This brief covers 9 crystals of space group P6/mmm. Their transverse speed of sound and volume per atom were calculated with PET-OMat-S, run in UPET 0.3.1. The mean atomic mass column follows directly from each formula and was not calculated.

```
crystal	mean atomic mass (u)	transverse speed of sound (km/s)	volume per atom (Å³)
BaGa2	92.26	1.99	29.5
CaAg3Pt2	125.64	1.98	19.9
LaTiGa4	77.61	2.39	19.6
Ti	47.87	3.68	17.1
LaFe5	69.69	2.42	15.4
DyLuIr6B4	127.84	2.73	13.5
HfMn6Ga6	71.27	2.77	14.2
Li2Ag	40.58	1.80	16.3
Li2Pt	69.65	1.89	13.5
```

The data show no evident relation between the volume per atom and the transverse speed of sound.